## Values of distance to the site's neighbours and change in volume per atom in antimony-doped crystals

Calculations with GFN1-xTB, run in tblite, provide the distance to the site's neighbours and change in volume per atom of the 9 antimony-doped crystals below.

```
crystal	crystal structure	defect	mean distance to neighbours (Å)	change in volume (%)
Si5SnC6	Cm	Sb-doped, cell of 24 atoms	2.115	1.6
GeC	P6_3mc	Sb-doped, cell of 36 atoms	2.256	1.6
Si3Ge2SnC2	P3m1	Sb-doped, cell of 32 atoms	2.329	1.4
AlGa2As2P	Imm2	Sb-doped, cell of 30 atoms	2.627	1.4
Si7SnC8	F-43m	Sb-doped, cell of 32 atoms	2.131	1.2
Si3Sn	P-6m2	Sb-doped, cell of 32 atoms	2.660	0.8
Si3Ge4Sn	Amm2	Sb-doped, cell of 32 atoms	2.663	0.7
SiGe3	R3m	Sb-doped, cell of 64 atoms	2.661	0.3
Si2GeSn	P-4m2	Sb-doped, +0.75% biaxial strain in the (001) plane, cell of 32 atoms	2.617	-0.3
```

Averaged over the 4 crystals that contain carbon, the change in volume per atom is 1.4 %. The remaining crystals average 0.6 %. The change in volume per atom and the distance to the site's neighbours mostly run in opposite directions: a larger change in volume per atom usually comes with a smaller distance to the site's neighbours. Compared with Sb-doped Si2GeSn, Sb-doped Si3Sn has a larger change in volume per atom (0.8 % against −0.3 %) and still a distance to the site's neighbours that is larger (2.660 Å against 2.617 Å).